### Table of minimum direct gap and energy above the bulk for sheets that contain molybdenum

For 7 sheets that contain molybdenum I computed minimum direct gap and energy above the bulk at the vdW-DF-C09 level in SIESTA 5.4.2. The table gives the values.

| crystal | form | minimum direct gap (eV) | energy above the bulk (J/m²) |
|---|---|---|---|
| MoSnO5 | single layer | 2.697 | 0.71 |
| ZnMoO4 | 2 layers | 2.662 | 0.55 |
| MoO3 | 2 layers | 2.360 | 0.47 |
| WMoTe2S2 | single layer | 1.500 | 0.60 |
| MoSe2 | 3 layers | 1.473 | 0.47 |
| Mo2Te3Se | single layer | 1.182 | 0.47 |
| MoTe2 | 3 layers | 1.055 | 0.45 |

Crystals with a higher energy above the bulk mostly have a larger minimum direct gap as well. This does not hold for WMoTe2S2 and ZnMoO4. Although WMoTe2S2 has the higher energy above the bulk (0.60 J/m² against 0.55 J/m²), its minimum direct gap of 1.500 eV is smaller than that of ZnMoO4, 2.662 eV. The largest value of energy above the bulk in this set, 0.71 J/m², is that of MoSnO5. The smallest, 0.45 J/m², is that of MoTe2.